# Volume per atom, formation energy and maximum zone-centre phonon frequency without LO shift of crystals of space group Cm

For 20 crystals of space group Cm, volume per atom, formation energy and maximum zone-centre phonon frequency without LO shift were computed using PET-OMat-S in UPET, and the results are collected below. Mean atomic mass follows from the chemical formula alone and is given for comparison.

| crystal | volume per atom (Å³) | formation energy (eV/atom) | mean atomic mass (u) | max. phonon at Γ, no LO shift (cm⁻¹) |
|---|---|---|---|---|
| AlB3Bi2As2 | 19.7 | 0.46 | 78.40 | 596.27 |
| NbSiSnC | 16.6 | 0.40 | 62.93 | 755.16 |
| SiSnPb8 | 40.0 | 0.31 | 180.44 | 253.84 |
| HfSi4Ge5 | 23.5 | 0.17 | 65.40 | 448.42 |
| Ni3Sn2Bi2 | 19.7 | -0.08 | 118.78 | 205.52 |
| TiMoH | 11.5 | -0.13 | 48.27 | 1770.07 |
| In3SbAsP | 30.8 | -0.16 | 95.35 | 282.16 |
| AlIn2BiAs2 | 30.5 | -0.16 | 102.57 | 322.77 |
| TiTa2Co8Ir | 12.2 | -0.29 | 89.45 | 276.04 |
| AlGa6SbAs6 | 24.7 | -0.30 | 72.62 | 341.30 |
| AlGa5As3P3 | 22.3 | -0.39 | 57.77 | 412.90 |
| Al2Ga4As3P3 | 22.2 | -0.42 | 54.21 | 412.26 |
| AlGa3In2N6 | 12.9 | -0.44 | 45.82 | 692.26 |
| Al4GaAs5 | 23.6 | -0.45 | 55.23 | 359.71 |
| Al2Ga3SbN6 | 12.3 | -0.50 | 39.08 | 727.76 |
| Al5AsP3N | 18.8 | -0.62 | 31.68 | 626.08 |
| HfNb5C5 | 12.6 | -0.67 | 63.92 | 684.14 |
| Ti2Pt2SeS7 | 20.0 | -0.78 | 65.77 | 406.53 |
| Ti2Nb3CrN6 | 10.2 | -1.13 | 42.54 | 603.72 |
| Y2Sc3InAs6 | 22.7 | -1.13 | 73.09 | 239.94 |

Broadly, where the maximum zone-centre phonon frequency without LO shift is higher, the mean atomic mass is lower. Compare AlB3Bi2As2 with Al4GaAs5. The maximum zone-centre phonon frequency without LO shift of AlB3Bi2As2 is 596.27 cm⁻¹, that of Al4GaAs5 359.71 cm⁻¹, and yet the mean atomic mass of AlB3Bi2As2 (78.40 u) is higher than that of Al4GaAs5 (55.23 u).

At 1770.07 cm⁻¹, the maximum zone-centre phonon frequency without LO shift of TiMoH is the highest in the set, while Ni3Sn2Bi2 sits at the bottom with 205.52 cm⁻¹. Mean maximum zone-centre phonon frequency without LO shift: 764.09 cm⁻¹ for the 4 crystals that contain titanium, 460.03 cm⁻¹ for all others.

Some of these crystals exist only on paper. Calculations like these cannot say which ones can be made.